### Effective hole mass and band gap for a set of crystals that contain silicon

Below are 11 crystals that contain silicon with their effective hole mass and band gap. The values come from r2SCAN calculations run in the unnamed code. Before these calculations, the structures had been relaxed with PBE. The mean atomic mass is given for reference. It is derived from the formula, not computed.

| crystal | structure | hole mass (mₑ) | mean atomic mass (u) | band gap (eV) |
|---|---|---|---|---|
| Si3N4 | P6_3/m | 1.027 | 20 | 4.90 |
| Si6GeC7 | R3m | 0.584 | 23 | 2.03 |
| Li6WSiO8 | P-42m | 4.257 | 24 | 0.33 |
| Na4SiGeO6 | Cm | 3.977 | 24 | 3.83 |
| Si3SnO8 | Pmm2 | 1.433 | 28 | 3.87 |
| Na4SiGeS4O2 | Cm | 1.829 | 29 | 3.06 |
| Na4SiGeS6 | Cm | 1.546 | 32 | 2.65 |
| MgZnSi2P4 | P2_1 | 0.411 | 34 | 1.78 |
| Zr2HfSiO8 | Cmmm | 2.289 | 43 | 3.02 |
| Cd4SiGeO8 | I-4 | 2.051 | 48 | 1.87 |
| Si7Ge8Sn | Cm | 0.138 | 56 | 0.59 |

The effective hole mass is largest for Li6WSiO8, at 4.257 mₑ, and smallest for Si7Ge8Sn, at 0.138 mₑ. Knowing the effective hole mass of a crystal here says little about its mean atomic mass. Of the crystals listed, 6 contain oxygen. Their mean effective hole mass is 2.639 mₑ, while the remaining crystals average 0.741 mₑ.